### Minimum direct gap, density and volume per atom of crystals of space group P3m1

The table lists minimum direct gap, density and volume per atom for 8 crystals of space group P3m1, calculated with PBEsol in VASP. The mean atomic mass is not a result of the calculations. It follows directly from the formula.

| crystal | minimum direct gap (eV) | density (g/cm³) | mean atomic mass (u) | volume per atom (Å³) |
|---|---|---|---|---|
| La3YO6 | 3.89 | 6.54 | 60 | 15.3 |
| Mg8Se3S5 | 2.59 | 2.58 | 37 | 23.8 |
| SiGeSn4O8 | 1.37 | 5.23 | 50 | 16.0 |
| Zn5CdSe2S4 | 1.33 | 4.75 | 60 | 21.1 |
| Al4Ga4AsP7 | 1.19 | 3.42 | 42 | 20.6 |
| ZnPb4TeSe4 | 0.96 | 7.69 | 134 | 28.9 |
| MgZn2Hg3S6 | 0.34 | 5.76 | 79 | 22.8 |
| Cd4Sn2Te3Se3 | 0.33 | 5.34 | 109 | 33.9 |

No crystal here exceeds the minimum direct gap of La3YO6, which is 3.89 eV, and none falls below that of Cd4Sn2Te3Se3, which is 0.33 eV. Crystals with a larger minimum direct gap mostly have a smaller volume per atom. Compare Mg8Se3S5 with Al4Ga4AsP7. With 2.59 eV, Mg8Se3S5 has a larger minimum direct gap than Al4Ga4AsP7 (1.19 eV), and still its volume per atom of 23.8 Å³ is larger than that of Al4Ga4AsP7, which is 20.6 Å³.